This entry recorded the volume per atom and formation energy of 15 crystals of space group Cm that contain arsenic. All values were calculated at the PBE level with the unnamed code.

| crystal | volume per atom (Å³) | formation energy (eV/atom) |
|---|---|---|
| GaB5Sb2As4 | 16.8 | 0.2013 |
| In8AsN7 | 17.4 | 0.1700 |
| SbAs6P5 | 23.7 | 0.0593 |
| Al2In6AsN7 | 15.9 | −0.0735 |
| In4SbAsP2 | 29.6 | −0.1766 |
| In4SbAs2P | 30.4 | −0.1858 |
| Ga4As2PN | 19.6 | −0.2367 |
| In5As2P3 | 27.7 | −0.2373 |
| AlGa2In3As6 | 26.5 | −0.2907 |
| Ga3InAs4 | 25.1 | −0.2945 |
| ScBAs2 | 17.5 | −0.4039 |
| Al3Ga2As2P3 | 21.9 | −0.4955 |
| Al3GaAsP3 | 21.5 | −0.5424 |
| TaNb3AsP3 | 16.4 | −0.9245 |
| SrCa3LiGaAs4 | 25.3 | −1.0072 |

The highest formation energy was calculated for GaB5Sb2As4, at 0.2013 eV/atom, and the lowest formation energy for SrCa3LiGaAs4, at −1.0072 eV/atom. In these data, the formation energy did not follow the volume per atom in any recognisable way. For the 4 crystals that contain antimony, the mean formation energy came to −0.0255 eV/atom. The remaining crystals averaged −0.3942 eV/atom. PBE usually gives volumes slightly larger than measured ones, so the densities here were expected to be slightly too low.